In the unnamed code, with PBE, the elastic constant C12, minimum direct gap and lattice parameter a were calculated for 13 crystals of space group R-3, and the table reports the results.

```
crystal,C12 (GPa),minimum direct gap (eV),a (Å)
Sc4Ti3O12,163,2.681,5.22
Al3InO6,152,3.640,5.00
GaInO3,144,1.677,5.30
Sc3InO6,144,3.887,5.41
MgTiO3,131,3.602,5.10
GaIn3O6,113,1.241,5.45
LiNbO3,100,3.964,5.25
NaNbO3,91,4.096,5.38
NaSbO3,84,2.806,5.39
Li2NbVO6,56,1.370,5.14
Li2NbSbO6,53,3.146,5.20
TlSbO3,47,2.553,5.41
ZnPtF6,5,1.986,5.16
```

The highest elastic constant C12 in the table belongs to Sc4Ti3O12 (163 GPa), the lowest to ZnPtF6 (5 GPa). Between the elastic constant C12 and the minimum direct gap, no clear relation can be seen in these results. On average, the elastic constant C12 is 138 GPa for the 4 crystals that contain indium and 81 GPa for the rest.